The table below holds 9 point defects in crystals that contain silicon. Its columns give the change in volume per atom and substitution energy. The values come from calculations with PBE in GPAW.

| crystal | crystal structure | defect | change in volume (%) | substitution energy (eV) |
|---|---|---|---|---|
| Si4Ge3Sn | R3m | Ga-doped, cell of 32 atoms | −1.51 | −0.20 |
| SiGe2Sn | R3m | Ga-doped, cell of 28 atoms | 0.05 | −0.27 |
| Si11Ge | C2 | As-doped, cell of 36 atoms | 0.06 | 0.52 |
| BaSi2 | P4_132 | Zn-doped, cell of 24 atoms | 0.41 | 0.05 |
| La3Si2 | P4/mbm | Sr-doped, cell of 30 atoms | 0.54 | 0.29 |
| Si5Ge | P3m1 | Sb-doped, cell of 36 atoms | 1.34 | 1.08 |
| SiGe | Imm2 | Sn-doped, cell of 32 atoms | 1.46 | 0.32 |
| Co3IrSi4 | R3 | Sb-doped, cell of 32 atoms | 2.46 | 2.35 |
| Si4SnC5 | R3m | P-doped, cell of 30 atoms | 3.77 | 1.63 |

The change in volume per atom and the substitution energy tend to go together. A larger change in volume per atom mostly comes with a higher substitution energy. An exception appears with Sr-doped La3Si2 and As-doped Si11Ge. Of the two, Sr-doped La3Si2 has the larger change in volume per atom: 0.54 % versus 0.06 %. Its substitution energy, however, is lower: 0.29 eV versus 0.52 eV. Split the table into two groups. The 5 crystals that contain germanium average 0.29 eV in substitution energy. The rest average 1.08 eV.